The table below lists the ionisation energy, minimum direct gap and electron affinity of 15 films that contain sulfur, all calculated with LAK in VASP. The crystal structures themselves had been relaxed beforehand with a different method, r2SCAN.

| crystal | crystal structure | film | ionisation energy (eV) | minimum direct gap (eV) | electron affinity (eV) |
|---|---|---|---|---|---|
| HgS(110) | zinc blende | 4.2 Å | 5.8 | 1.512 | 4.283 |
| PbSbS2Br(100) | C2/m | 20.5 Å | 5.2 | 1.086 | 4.154 |
| Cd2SeS(100) | Pmn2_1 | 8.4 Å | 6.2 | 2.120 | 4.112 |
| BiSI(010) | Pnma | 6.2 Å | 5.8 | 1.829 | 4.013 |
| ZnS(10-10) | P6_3mc | 10.9 Å | 5.4 | 1.662 | 3.779 |
| Mg3Se2S(10-10) | P-3m1 | 13.1 Å | 4.7 | 1.162 | 3.547 |
| KSbS2(001) | C2/c | 14.6 Å | 4.9 | 1.671 | 3.202 |
| HgPbS2(11-20) | R3m | 4.1 Å | 5.4 | 2.439 | 3.090 |
| KBiS2(11-20) | R-3m | 10.2 Å | 4.5 | 1.561 | 2.953 |
| RbYS2(11-20) | R-3m | 6.1 Å | 4.4 | 2.272 | 2.134 |
| Li2S(11-20) | P6_3/mmc | 7.8 Å | 5.4 | 3.749 | 1.638 |
| Na4SeS(101) | P4/mmm | 15.3 Å | 4.3 | 2.865 | 1.398 |
| BaCSNCl(010) | P2_1/m | 9.3 Å | 6.0 | 4.643 | 1.390 |
| Na2S(111) | antifluorite | 11.3 Å | 4.3 | 3.007 | 1.297 |
| K2S(111) | antifluorite | 12.9 Å | 3.4 | 2.533 | 0.990 |

As a rough guide, the crystals whose minimum direct gap is larger are mostly the ones whose electron affinity is smaller. Compare Cd2SeS(100) with KBiS2(11-20): the minimum direct gap is 2.120 eV for Cd2SeS(100) and 1.561 eV for KBiS2(11-20), so Cd2SeS(100) has the larger minimum direct gap. Even so, its electron affinity of 4.112 eV is larger than the 2.953 eV of KBiS2(11-20). The same kind of exception shows up for Li2S(11-20) and K2S(111). Going by minimum direct gap, Li2S(11-20) is ahead with 3.749 eV to 2.533 eV, and still its electron affinity of 1.638 eV is larger than the 0.990 eV we get for K2S(111). Of the crystals in the table, BaCSNCl(010) has the largest minimum direct gap (4.643 eV) and PbSbS2Br(100) the smallest minimum direct gap (1.086 eV).